### Calculated volume per atom and formation energy for crystals of space group Pm-3n that contain molybdenum

The table lists volume per atom and formation energy for 6 crystals of space group Pm-3n that contain molybdenum. I calculated every value with HSE06, running the unnamed code.

| crystal | volume per atom (Å³) | formation energy (eV/atom) |
|---|---|---|
| Mo3Si | 14.3 | -0.340 |
| Mo3Ge | 14.8 | -0.171 |
| RhMo3 | 14.9 | 0.048 |
| IrMo3 | 15.1 | -0.052 |
| PtMo3 | 15.2 | -0.074 |
| Mo3Sn | 16.3 | 0.066 |

Crystals with a larger volume per atom mostly have a higher formation energy as well, though not in every case. Against this, PtMo3 has a larger volume per atom than RhMo3 (15.2 Å³ against 14.9 Å³), while its formation energy is lower: -0.074 eV/atom against 0.048 eV/atom. Down the group, the volume per atom increases step by step: Mo3Si 14.3 Å³, Mo3Ge 14.8 Å³, Mo3Sn 16.3 Å³. Mo3Sn has the largest volume per atom in the table, at 16.3 Å³, and Mo3Si the smallest, at 14.3 Å³.